This table contains calculated values of the outward shift of the neighbours, defect formation energy and maximum shift of a host atom for 16 point defects in crystals that contain selenium. The calculations were made with PET-OMat-S+D3(BJ) in UPET.

| crystal | crystal structure | defect | mean outward shift of neighbours (Å) | defect formation energy (eV) | max. shift of a host atom (Å) |
|---|---|---|---|---|---|
| WSe2 | P6_3/mmc | Se vacancy, −3% biaxial strain in the (0001) plane, cell of 23 atoms | −0.1 | 3.0 | 0.07 |
| GaIn5Te2Se4 | P3m1 | Ga-on-Te antisite (site 2 of 2), cell of 36 atoms | −0.4 | 1.6 | 0.71 |
| Hf3Se5S | P3m1 | Se vacancy (site 3 of 5), cell of 62 atoms | 0.3 | 3.0 | 0.33 |
| Sn2SeS3 | P3m1 | Se-on-Sn antisite (next to 3 S and 3 Se), −1% biaxial strain in the (0001) plane, cell of 24 atoms | 0.0 | 1.7 | 0.04 |
| In2TeSe | R3m | Te vacancy, cell of 27 atoms | −0.4 | 1.5 | 0.51 |
| Cd6TeSe2S3 | Cm | Cd vacancy (site 5 of 6), cell of 35 atoms | −0.1 | 3.0 | 0.26 |
| Cd6Se5S | Cm | Cd vacancy (site 5 of 6), cell of 23 atoms | −0.1 | 3.5 | 0.16 |
| WSeS | P-3m1 | Se-on-S antisite, cell of 24 atoms | 0.0 | 0.6 | 0.02 |
| GaInSe2 | P-6m2 | In-on-Ga antisite, cell of 32 atoms | 0.1 | 0.1 | 0.17 |
| BeSe | zinc blende | Se vacancy, cell of 53 atoms | −0.2 | 3.5 | 0.18 |
| TiSnSeS3 | P3m1 | Se-on-S antisite (site 1 of 6), cell of 36 atoms | 0.1 | 0.4 | 0.06 |
| Al2TeSe | R3m | Te-on-Se antisite, cell of 28 atoms | 0.1 | 0.6 | 0.13 |
| ZrHf3Se8 | P2/m | Hf vacancy (site 3 of 3), cell of 23 atoms | 0.0 | 7.1 | 0.10 |
| HfSeS | P2/m | Hf vacancy (next to 4 S and 2 Se), −3% biaxial strain in the (100) plane, cell of 23 atoms | 0.1 | 7.3 | 0.49 |
| Bi3Te2Se | P3m1 | Bi vacancy (site 2 of 6), cell of 35 atoms | −0.1 | 1.4 | 0.24 |
| MnBi2Te2Se2 | R-3m | Mn-on-Te antisite, cell of 28 atoms | −0.4 | 2.2 | 0.40 |

The maximum shift of a host atom and the defect formation energy do not appear to be related in any clear way here. The defect formation energy ranges from 0.1 eV for the In-on-Ga antisite in GaInSe2 to 7.3 eV for the Hf vacancy in HfSeS. The energies listed are for neutral defects. Atoms are taken as exchanged with the pure elements.